I calculated maximum shift of a host atom and outward shift of the neighbours for 8 oxygen vacancies with PBE, using GPAW. The results are collected in the table below.

| crystal | crystal structure | defect | max. shift of a host atom (Å) | mean outward shift of neighbours (Å) |
|---|---|---|---|---|
| Ta3NbO10 | Amm2 | O vacancy (site 4 of 6), cell of 27 atoms | 0.8 | 0.42 |
| BaO | rock salt | O vacancy, cell of 31 atoms | 0.1 | 0.12 |
| KNa2AuO2 | Pnnm | O vacancy, cell of 23 atoms | 0.4 | -0.04 |
| ZrHfO4 | P-4m2 | O vacancy (next to 2 Hf), cell of 23 atoms | 0.1 | -0.07 |
| GeSnO4 | Cmmm | O vacancy (next to 2 Ge and 1 Sn), cell of 23 atoms | 0.8 | -0.17 |
| Sc2Si2O7 | C2/m | O vacancy (site 3 of 3), cell of 32 atoms | 0.2 | -0.21 |
| Ta2O5 | Pbam | O vacancy (site 3 of 3), cell of 27 atoms | 0.5 | -0.24 |
| Rb3NbO8 | I-42m | O vacancy (5-fold site), cell of 23 atoms | 0.6 | -0.63 |

In this table, knowing the outward shift of the neighbours of a crystal tells me little about its maximum shift of a host atom.